## Calculation results for crystals that contain lithium, density and mean nearest-neighbour distance

Below are 8 crystals that contain lithium. For each, the density and mean nearest-neighbour distance were calculated. The calculations used CHGNet 0.3.0+D3(BJ) in the chgnet package.

```
crystal,density (g/cm³),mean nearest-neighbour distance (Å)
LiNO3 (R-3c),2.37,1.4414
LiC (Immm),1.34,1.7202
Li2TaAsO6 (R3),5.91,1.9071
LiNbO3 (R-3),4.42,1.9466
Li2TaNbO6 (R3),5.74,1.9513
Cs2LiMoF6 (Fm-3m),4.79,2.3297
LiScS2 (P3m1),2.37,2.3933
Li5BrCl4 (Immm),2.54,2.5199
```

No clear trend links the density to the mean nearest-neighbour distance in these crystals. In mean nearest-neighbour distance, Li5BrCl4 leads the table with 2.5199 Å. LiNO3 comes last with 1.4414 Å.